The values in this table come from PBEsol calculations in the unnamed code and cover the elastic constant C11, elastic constant C13 and elastic constant C44 of 13 crystals that contain titanium.

```
crystal,structure,C11 (GPa),C13 (GPa),C44 (GPa)
RbTi2PC,P4mm,127,16.10,0
Ti3Nb3Bi2,R32,170,125.38,47
TiTaGe,I4/mmm,190,86.42,56
Li2TiWO6,P4/m,252,63.19,76
HfTiPb2O6,P4/mmm,307,106.61,82
TiVGe,I4/mmm,198,99.96,85
Ti6NO,P-31c,283,92.38,93
Ti2MoN3,I4/mmm,521,141.14,97
ZrTiSi,P-62m,266,108.66,109
Ti4CN2,I-4m2,422,116.22,128
Ti2Ta2VN5,P-6m2,592,124.16,176
ZrHf2TiC2N2,P4/mmm,510,106.68,178
TiTaNbC3,I4mm,597,122.09,188
```

The highest elastic constant C11 belongs to TiTaNbC3 (597 GPa), the lowest to RbTi2PC (127 GPa). In general, the elastic constant C11 rises with the elastic constant C44, although not in every case. Counter to this tendency, the elastic constant C11 of ZrTiSi (266 GPa) is lower than that of HfTiPb2O6 (307 GPa), even though the elastic constant C44 of ZrTiSi is higher (109 GPa vs 82 GPa). The comparison of Ti4CN2 with Ti2MoN3 gives another counterexample. Although Ti4CN2 has the higher elastic constant C44 of the two (128 GPa against 97 GPa), its elastic constant C11 is lower than that of Ti2MoN3, at 422 GPa against 521 GPa. Averaged over the 5 crystals that contain nitrogen, the elastic constant C11 is 466 GPa, compared with 263 GPa for the rest.